### Calculated band gaps for crystals that contain beryllium

The band gaps given here for 10 crystals that contain beryllium are results of rSCAN calculations carried out with VASP. The crystal structures were relaxed with r2SCAN before these calculations. Unlike the other values, the mean atomic mass is obtained from the formula alone.

\begin{tabular}{lrrr}
\hline
crystal & structure & band gap (eV) & mean atomic mass (u) \\
\hline
Be3InBi2P & P-6m2 & 0.00 & 84 \\
Be3InAs2P & P-6m2 & 0.00 & 46 \\
Be3InSb2P & P-6m2 & 0.00 & 59 \\
BeCd4Te3Se2 & Cm & 1.04 & 100 \\
ZnBeCd3Te4Se & C222 & 1.36 & 100 \\
BeSe & zinc blende & 3.10 & 44 \\
Zn2BeS3 & P3m1 & 3.38 & 39 \\
CaBe6CdS8 & P-42m & 3.40 & 29 \\
KBe2BO3F2 & R-3c & 6.94 & 17 \\
KBe2BO3F2 & R32 & 6.95 & 17 \\
\hline
\end{tabular}

Averaged over the 3 crystals that contain indium, the band gap is 0.00 eV. Over the other crystals it is 3.74 eV. A tendency is seen for the mean atomic mass to be lower in crystals whose band gap is larger. This does not hold for ZnBeCd3Te4Se and Be3InAs2P. The band gap of ZnBeCd3Te4Se is larger, 1.36 eV against 0.00 eV, while its mean atomic mass is higher, 100 u against 46 u.